### Results for crystals of space group C2/c that contain selenium: lattice parameter c, mean nearest-neighbour distance and density

We calculate the lattice parameter c, mean nearest-neighbour distance and density of 6 crystals of space group C2/c that contain selenium with PET-OMat-S, using UPET, and collect the values in the table below. The calculations do not produce the mean atomic mass. It comes directly from the chemical formula.

```json
[
  {"crystal": "KFeSe2", "mean atomic mass (u)": 63, "c (Å)": 5.584, "mean nearest-neighbour distance (Å)": 2.62, "density (g/cm³)": 3.76},
  {"crystal": "CoH2SeO5", "mean atomic mass (u)": 24, "c (Å)": 7.724, "mean nearest-neighbour distance (Å)": 1.49, "density (g/cm³)": 3.62},
  {"crystal": "Pb3TeSe2", "mean atomic mass (u)": 151, "c (Å)": 7.756, "mean nearest-neighbour distance (Å)": 3.12, "density (g/cm³)": 7.89},
  {"crystal": "MgH2SeO5", "mean atomic mass (u)": 21, "c (Å)": 7.760, "mean nearest-neighbour distance (Å)": 1.49, "density (g/cm³)": 3.03},
  {"crystal": "Na3BSeS2", "mean atomic mass (u)": 32, "c (Å)": 8.608, "mean nearest-neighbour distance (Å)": 2.28, "density (g/cm³)": 2.34},
  {"crystal": "Na3BSe3", "mean atomic mass (u)": 45, "c (Å)": 8.844, "mean nearest-neighbour distance (Å)": 2.40, "density (g/cm³)": 3.08}
]
```

Ranking the crystals by mean atomic mass and by mean nearest-neighbour distance gives broadly similar orders, with a higher mean atomic mass usually meaning a larger mean nearest-neighbour distance.